## Table of minimum direct gaps for crystals of space group P3m1

Calculated values of minimum direct gaps are tabulated for 15 crystals of space group P3m1. The method is PBE+D4 and the program CP2K 2026.2. The crystal structures had previously been relaxed with PBEsol. The mean atomic mass column is obtained from the formula, not from the calculations.

```
crystal     minimum direct gap (eV)  mean atomic mass (u)
ZnHgS2                          0.3                  82.5
MgZnCd2O4                       0.4                  47.3
Mg2HgTe3                        0.6                 105.3
CdZnS2                          1.4                  60.5
MgZn2CdO4                       0.4                  41.4
KLuMgH6                         2.0                  27.2
SiC                             3.0                  20.0
Zn2HgTe3                        0.3                 119.0
Ga2AsP                          0.9                  61.3
GaAl3N4                         3.4                  25.8
MgZnCd2S4                       1.6                  55.3
GaBP2                           1.0                  35.6
GaAlN2                          2.9                  31.2
Al3InN4                         1.4                  31.5
Mg3Zn5SeS7                      1.7                  44.0
```

The minimum direct gap tends to fall as the mean atomic mass rises. The tendency does not hold for CdZnS2 and MgZn2CdO4. Although CdZnS2 has the higher mean atomic mass of the two (60.5 u, 41.4 u), its minimum direct gap of 1.4 eV is larger than the 0.4 eV of MgZn2CdO4.

Likewise, MgZnCd2S4 and GaBP2 do not follow the pattern. MgZnCd2S4 has the higher mean atomic mass, 55.3 u against 35.6 u. Its minimum direct gap, however, is larger than the one obtained for GaBP2: 1.6 eV compared with 1.0 eV. Compare GaAlN2 and Al3InN4: the mean atomic mass is 31.2 u and 31.5 u, practically the same, but the minimum direct gap is 2.9 eV and 1.4 eV.